Using MACE, the mean nearest-neighbour distance and surface energy of 16 films that contain sulfur were calculated with MACE-MPA-0. The results are set out in the table below.

```
crystal         crystal structure    film  mean nearest-neighbour distance (Å)  surface energy (J/m²)
NiS2(001)                    Pa-3   8.3 Å                               2.1802                  0.209
NiS(10-10)              NiAs type   6.0 Å                               2.3306                  0.532
SnS2(110)                   I-42d   8.7 Å                               2.3572                  0.427
LiMnS2(11-20)                R-3m   5.3 Å                               2.3745                  0.544
HfTiS4(010)                    Pc  12.4 Å                               2.3910                  0.869
ZnCd2S3(11-20)               P3m1   8.1 Å                               2.4230                  0.299
ZrSnS4(110)                  Imma  10.3 Å                               2.4799                  0.361
CdS(10-10)               wurtzite  10.7 Å                               2.5210                  0.294
SnS(110)                     Pnma   3.8 Å                               2.5605                  0.205
CsAg3S2(100)                 C2/m   7.3 Å                               2.6204                  0.387
Mg6Se5S(010)                 C2/m  17.2 Å                               2.6533                  0.546
CdPbTeS(11-20)                R3m   4.2 Å                               2.6938                  0.077
Pb5SeS4(100)                 C2/m   6.2 Å                               2.7672                  0.370
Pb4TeS3(100)                 C2/m  21.3 Å                               2.8573                  0.265
Pb3Te2S(100)               I4/mmm  11.1 Å                               3.0270                  0.242
BaS(11-20)              NiAs type  10.9 Å                               3.1190                  0.579
```

In this table, mean nearest-neighbour distance and surface energy show no clear relation to each other. The mean surface energy is 0.195 J/m² for the 3 crystals that contain tellurium and 0.432 J/m² for the rest of the table.